A look at mean nearest-neighbour distance and formation energy in crystals of three elements

Calculations with MACE-MPA-0, run in MACE, supplied the mean nearest-neighbour distance and formation energy of the 11 crystals of three elements collected in the table below. The mean atomic mass listed in the table is not a result of the calculations. It follows directly from the chemical formula.

| crystal | mean nearest-neighbour distance (Å) | mean atomic mass (u) | formation energy (eV/atom) |
|---|---|---|---|
| HfNiPb5 (P4/mmm) | 2.9854 | 182 | 0.2534 |
| SmAuSn (P6_3mc) | 2.9125 | 155 | -0.8481 |
| ZnSnS2 (P4/mmm) | 2.7470 | 62 | -0.3366 |
| Ni2AuSn (Pm-3m) | 2.6570 | 108 | -0.0601 |
| Al4Ga3As7 (R3m) | 2.4773 | 60 | -0.4295 |
| Ga3AsP2 (Cm) | 2.3940 | 58 | -0.4062 |
| Nb3CO2 (P-3m1) | 2.2166 | 54 | -1.3595 |
| CaBi2O6 (Pmn2_1) | 2.1566 | 62 | -1.4174 |
| AgSbO3 (R-3) | 2.0973 | 56 | -1.1730 |
| MgAs2O6 (P-42_1m) | 1.8132 | 30 | -1.5900 |
| Li2SO4 (P2_1/c) | 1.6245 | 16 | -2.0665 |

There is a general trend linking the two properties. Crystals whose formation energy is higher mostly have a mean nearest-neighbour distance that is larger too. The comparison between Ni2AuSn and SmAuSn breaks the pattern. The formation energy is -0.0601 eV/atom for Ni2AuSn and -0.8481 eV/atom for SmAuSn, but the mean nearest-neighbour distance of Ni2AuSn, 2.6570 Å, is smaller than the 2.9125 Å found for SmAuSn. At one end of the range stands HfNiPb5, whose formation energy of 0.2534 eV/atom is the highest here. At the other end is Li2SO4, with -2.0665 eV/atom.